The table lists mean nearest-neighbour distance, density of states near the Fermi level and density for 7 crystals that contain tin. All values were calculated with r2SCAN in GPAW.

```json
[
  {"crystal": "CuAuPd4Sn2 (Amm2)", "mean nearest-neighbour distance (Å)": 2.762, "DOS within 0.2 eV of the Fermi level (states/eV per atom)": 0.4, "density (g/cm³)": 11.760},
  {"crystal": "Ag3Au3Sn2 (P-6m2)", "mean nearest-neighbour distance (Å)": 2.951, "DOS within 0.2 eV of the Fermi level (states/eV per atom)": 0.3, "density (g/cm³)": 12.547},
  {"crystal": "SiSn (R-3m)", "mean nearest-neighbour distance (Å)": 2.554, "DOS within 0.2 eV of the Fermi level (states/eV per atom)": 0.2, "density (g/cm³)": 4.503},
  {"crystal": "Na2SnPbO4 (P-6m2)", "mean nearest-neighbour distance (Å)": 2.165, "DOS within 0.2 eV of the Fermi level (states/eV per atom)": 0.1, "density (g/cm³)": 5.661},
  {"crystal": "SiGe5Sn2 (P3m1)", "mean nearest-neighbour distance (Å)": 2.504, "DOS within 0.2 eV of the Fermi level (states/eV per atom)": 0.1, "density (g/cm³)": 5.155},
  {"crystal": "NbSnPb2O6 (P4mm)", "mean nearest-neighbour distance (Å)": 2.078, "DOS within 0.2 eV of the Fermi level (states/eV per atom)": 0.1, "density (g/cm³)": 8.301},
  {"crystal": "Ag3Sn (Fm-3m)", "mean nearest-neighbour distance (Å)": 2.914, "DOS within 0.2 eV of the Fermi level (states/eV per atom)": 0.2, "density (g/cm³)": 9.644}
]
```

The largest mean nearest-neighbour distance is that of Ag3Au3Sn2, at 2.951 Å. The smallest mean nearest-neighbour distance is that of NbSnPb2O6, at 2.078 Å. Mean nearest-neighbour distance and density of states near the Fermi level tend to rise together. Where the mean nearest-neighbour distance is larger, the density of states near the Fermi level is mostly higher. Compare Ag3Au3Sn2 with CuAuPd4Sn2. Ag3Au3Sn2 has the larger mean nearest-neighbour distance (2.951 Å against 2.762 Å), but its density of states near the Fermi level is lower (0.3 states/eV per atom against 0.4 states/eV per atom).

These calculations do not show whether all of these crystals can be made. Some exist only on paper.